Calculations with HSE06@PBE in GPAW 26.7.0 gave the electron affinity, ionisation energy and band gap of the 18 films that contain indium in this table. The geometries come from an earlier relaxation with another method, r2SCAN.

| crystal | crystal structure | film | electron affinity (eV) | ionisation energy (eV) | band gap (eV) |
|---|---|---|---|---|---|
| AlIn2As3(100) | I-4m2 | 4.2 Å | 3.327 | 5.56 | 2.23 |
| KInS2(11-20) | R-3m | 7.8 Å | 2.533 | 5.91 | 3.37 |
| Ga2InAs3(010) | Cmc2_1 | 3.5 Å | 3.290 | 5.62 | 2.33 |
| AlIn2As2P(010) | Imm2 | 6.2 Å | 4.244 | 5.42 | 1.18 |
| MgHfIn2O6(11-20) | P-3m1 | 7.0 Å | 3.678 | 7.05 | 3.37 |
| AlInSbP(11-20) | R3m | 8.5 Å | 3.683 | 5.39 | 1.71 |
| InP(11-20) | wurtzite | 6.3 Å | 3.975 | 5.88 | 1.90 |
| Ga2InP3(110) | Cmc2_1 | 7.7 Å | 3.440 | 5.95 | 2.51 |
| InAlN2(11-20) | R3m | 5.0 Å | 4.219 | 5.69 | 1.47 |
| AlInAsP(11-20) | P3m1 | 6.2 Å | 4.079 | 5.89 | 1.81 |
| LiInSe2(010) | Pna2_1 | 4.2 Å | 3.606 | 6.80 | 3.20 |
| InCl(001) | Cmcm | 6.8 Å | 2.959 | 5.65 | 2.70 |
| MgInBr3(001) | Pnma | 7.6 Å | 2.756 | 6.61 | 3.86 |
| Al2InP3(100) | Imm2 | 7.9 Å | 3.834 | 6.08 | 2.25 |
| In2O3(010) | Pbcn | 8.3 Å | 5.968 | 7.61 | 1.65 |
| GaInAg2Se4(100) | I-4 | 12.0 Å | 5.009 | 6.32 | 1.31 |
| InI(010) | Cmcm | 12.4 Å | 2.930 | 4.99 | 2.06 |
| AlGa2InP4(010) | Cm | 7.8 Å | 3.499 | 5.95 | 2.45 |

Where the band gap is larger, the electron affinity tends to be smaller. Compare MgHfIn2O6(11-20) and InI(010): MgHfIn2O6(11-20) has the larger band gap (3.37 eV, 2.06 eV), but the larger electron affinity (3.678 eV, 2.930 eV). Of these, In2O3(010) has the largest electron affinity (5.968 eV) and KInS2(11-20) the smallest electron affinity (2.533 eV).